Minimum direct gaps for a set of crystals of four elements

For 9 crystals of four elements, the minimum direct gaps were calculated with LDA in PySCF and collected in the table below. The crystal structures had been relaxed with PBE+D3(BJ) before these calculations. The mean atomic mass was worked out from the formula and was not part of the computed results.

| crystal | structure | mean atomic mass (u) | minimum direct gap (eV) |
|---|---|---|---|
| Al2B2PN3 | P-6m2 | 19 | 0.8 |
| NbAlBr2N2 | Pm | 51 | 1.9 |
| Zr2BrN2Cl | Pmm2 | 54 | 1.7 |
| ScVAs2Br2 | Pm | 68 | 0.6 |
| WMo3Se2S6 | P3m1 | 68 | 1.0 |
| ZrTiI2N2 | Pmm2 | 70 | 0.3 |
| Cu2WSe2S2 | P2 | 76 | 1.5 |
| WMoSe2S2 | P-3m1 | 84 | 1.4 |
| LuNbP2I2 | Pm | 97 | 1.1 |

The minimum direct gap ranged from 0.3 eV for ZrTiI2N2 to 1.9 eV for NbAlBr2N2. The table showed no evident trend linking the minimum direct gap to the mean atomic mass.